The following data cover 10 point defects in crystals that contain zinc. Their maximum atomic spin moment and maximum gap near the Fermi level were calculated with r2SCAN, using GPAW 26.7.0.

| crystal | crystal structure | defect | max. spin moment of an atom (μB) | max. gap near the Fermi level (eV) |
|---|---|---|---|---|
| Mg5ZnO6 | C2/m | 10% Cu | 0.65 | 2.0 |
| Zn2PHO5 | P-1 | 12.5% Sb | 0.34 | 1.9 |
| MgZn7O8 | Cm | Zn vacancy (site 1 of 5), cell of 31 atoms | 0.27 | 1.5 |
| Mg4ZnCdO6 | Pm | Mg vacancy (site 2 of 4), cell of 23 atoms | 0.26 | 2.8 |
| Na2Zn2O3 | P2_1/c | Zn vacancy, cell of 27 atoms | 0.24 | 1.8 |
| MgZn2O3 | P-3m1 | Zn vacancy, cell of 23 atoms | 0.20 | 2.8 |
| ZnO | zinc blende | P-doped, cell of 32 atoms | 0.19 | 0.6 |
| Zn3TeO6 | R3 | Zn vacancy (site 1 of 3), cell of 39 atoms | 0.18 | 1.7 |
| CaZnF4 | I4_1/a | Cu interstitial, cell of 25 atoms | 0.17 | 1.4 |
| ZnCO3 | R-3c | Zn vacancy, cell of 39 atoms | 0.09 | 4.5 |

No clear pattern links the maximum atomic spin moment to the maximum gap near the Fermi level in these data. The values of maximum gap near the Fermi level span the interval between P-doped ZnO, with 0.6 eV, and the Zn vacancy in ZnCO3, with 4.5 eV.